I calculated the mean nearest-neighbour distance, electron affinity and ionisation energy of 11 films that contain oxygen with PBE in Quantum ESPRESSO 7.5 and list the results in the table below.

| crystal | crystal structure | film | mean nearest-neighbour distance (Å) | electron affinity (eV) | ionisation energy (eV) |
|---|---|---|---|---|---|
| SiGeO4(010) | P2_1/c | 4.4 Å | 1.7517 | 5.554 | 8.6 |
| TaNbO5(010) | Cm | 9.6 Å | 1.8815 | 4.062 | 6.2 |
| Cu3AgO2(0001) | R-3m | 6.1 Å | 1.9241 | 4.435 | 5.4 |
| Ta2O5(010) | Pmmn | 13.1 Å | 1.9332 | 4.498 | 5.6 |
| GaInO3(100) | C2/m | 6.5 Å | 1.9349 | 4.896 | 6.7 |
| BaWO4(001) | I4_1/a | 12.9 Å | 1.9631 | 2.420 | 6.9 |
| AlInCdO4(11-20) | R3m | 6.7 Å | 1.9768 | 4.810 | 6.1 |
| ZrHfO4(001) | P2_1/c | 8.1 Å | 2.0260 | 2.974 | 6.3 |
| ZrO2(100) | I4_1/amd | 10.1 Å | 2.0292 | 2.774 | 6.5 |
| Ba2CaOsO6(110) | Fm-3m | 6.0 Å | 2.1196 | 3.018 | 3.2 |
| Cs6IClO2(11-20) | P-6m2 | 8.1 Å | 2.9879 | 1.168 | 2.6 |

- As a rule, though not without exceptions, the crystals with a larger mean nearest-neighbour distance are those whose electron affinity is smaller.
- An exception is found for GaInO3(100) and TaNbO5(010): the mean nearest-neighbour distance of GaInO3(100) is larger (1.9349 Å against 1.8815 Å), yet its electron affinity is larger (4.896 eV against 4.062 eV).
- I find a similar mean nearest-neighbour distance for GaInO3(100) and BaWO4(001), 1.9349 Å against 1.9631 Å, while the electron affinity separates them clearly, 4.896 eV against 2.420 eV.